Mean nearest-neighbour distance, minimum direct gap and lattice parameter c of crystals with the wurtzite structure: calculated values

For 6 crystals with the wurtzite structure, the mean nearest-neighbour distance, minimum direct gap and lattice parameter c were computed at the revPBE+D3 level with GPAW 26.7.0. The values are given in the table.

| crystal | mean nearest-neighbour distance (Å) | minimum direct gap (eV) | c (Å) |
|---|---|---|---|
| AlN | 1.8956 | 4.2 | 5.0122 |
| ZnS | 2.3203 | 2.4 | 6.2042 |
| BAs | 2.0712 | 2.2 | 5.5964 |
| AlAs | 2.4659 | 1.8 | 6.6243 |
| GaN | 1.9788 | 1.7 | 5.2832 |
| ZnTe | 2.6329 | 1.4 | 7.0460 |

Without exception, the crystals followed the same order in lattice parameter c as in mean nearest-neighbour distance. Of the crystals listed, ZnTe had the largest mean nearest-neighbour distance (2.6329 Å) and AlN the smallest (1.8956 Å).